Table of point defects in crystals that contain oxygen with maximum atomic spin moment, change in volume per atom and maximum gap near the Fermi level

This table holds maximum atomic spin moment, change in volume per atom and maximum gap near the Fermi level of 18 point defects in crystals that contain oxygen. None of it is measured. I calculated everything with PBE in the unnamed code.

```
crystal	crystal structure	defect	max. spin moment of an atom (μB)	change in volume (%)	max. gap near the Fermi level (eV)
La2O3	P-3m1	As-doped, cell of 30 atoms	0.39	6.00	2.34
Li2PNO6	R32	25% Pt	0.81	4.51	0.48
Y2Si2O7	P2_1/m	Ba-doped, cell of 44 atoms	0.17	4.33	4.98
Mg2ZnO3	P-3m1	P-doped, cell of 54 atoms	0.32	3.92	1.13
Si2GeO6	C2	25% Ga	0.18	3.79	4.02
SiO2	C2	Sb-doped, cell of 24 atoms	0.19	0.72	2.98
Ta2O5	Cmmm	5% N	0.52	0.58	1.34
Li2PdO2	Immm	6.25% N	0.37	0.55	0.52
ScAlIn2O6	P-6m2	N-doped, cell of 30 atoms	0.61	0.54	1.37
TiSiO4	P2	Al-doped, cell of 36 atoms	0.11	0.20	3.69
MgZn2O3	P3m1	Cu-doped, cell of 36 atoms	0.59	-0.04	0.63
LiCrO2	C2/m	N-doped, cell of 32 atoms	2.29	-0.05	0.95
Mg3ZnO4	P2/m	Cu-doped, cell of 32 atoms	0.59	-0.10	1.36
Zn2Al3InO8	Cm	Cu-doped, cell of 28 atoms	0.57	-0.14	1.17
BaTi2PbO6	Imm2	12.5% Fe	2.81	-0.21	0.69
BaTiO3	P6_3/mmc	Fe-doped, cell of 30 atoms	3.11	-0.61	0.67
Mg2HfSiO6	R3	Ga-doped, cell of 40 atoms	0.08	-1.06	4.57
MgHfSi2O7	C2	B-doped, cell of 33 atoms	0.38	-1.87	4.37
```

Crystals with a larger maximum gap near the Fermi level mostly have a smaller maximum atomic spin moment. N-doped ScAlIn2O6 and Li2PdO2 with 6.25% N go against this. N-doped ScAlIn2O6 has the larger maximum gap near the Fermi level (1.37 eV against 0.52 eV), yet its maximum atomic spin moment is larger: 0.61 μB against 0.37 μB. Crystals that contain silicon (6 of them) show a mean maximum gap near the Fermi level of 4.10 eV. The others show 1.05 eV. The maximum gap near the Fermi level is largest for Ba-doped Y2Si2O7, with 4.98 eV, and smallest for Li2PNO6 with 25% Pt, with 0.48 eV.